I run MACE-MPA-0 calculations in MACE 0.3.16 for 11 crystals that contain hafnium, and the table shows the resulting maximum zone-centre phonon frequency without LO shift, transverse speed of sound and elastic constant C11.

```
crystal      structure  max. phonon at Γ, no LO shift (cm⁻¹)  transverse speed of sound (km/s)  C11 (GPa)
Ca2ZrHfO6       P4/mmm                                   828                             3.991     271.23
Hf4Cd3SnO12       Im-3                                   731                             3.042     307.47
Ba3Hf2SnO9       P-3m1                                   729                             3.435     270.80
Hf3NbC4          Pm-3m                                   591                             4.222     603.17
HfNb2CN2         P-3m1                                   515                             3.521     420.78
ZrHfSi2S8        I-4m2                                   507                             2.751     104.17
ZrHf3N4         P4/mmm                                   464                             3.248     432.85
Hf2Al3Pd          R-3m                                   406                             3.035     250.30
HfS            WC type                                   272                             3.092     281.06
ZrHfSiGeSe8        I-4                                   262                             1.627      96.11
Zr3Hf2Se10        R-3m                                   225                             2.461     239.44
```

ZrHfSiGeSe8 has the lowest elastic constant C11, 96.11 GPa, and Hf3NbC4 the highest, 603.17 GPa. The transverse speed of sound and the elastic constant C11 mostly go together. A higher transverse speed of sound usually comes with a higher elastic constant C11. Compare Ca2ZrHfO6 with ZrHf3N4. The transverse speed of sound is 3.991 km/s for Ca2ZrHfO6 and 3.248 km/s for ZrHf3N4. The elastic constant C11 is 271.23 GPa and 432.85 GPa. So Ca2ZrHfO6 has the higher transverse speed of sound and yet the lower elastic constant C11.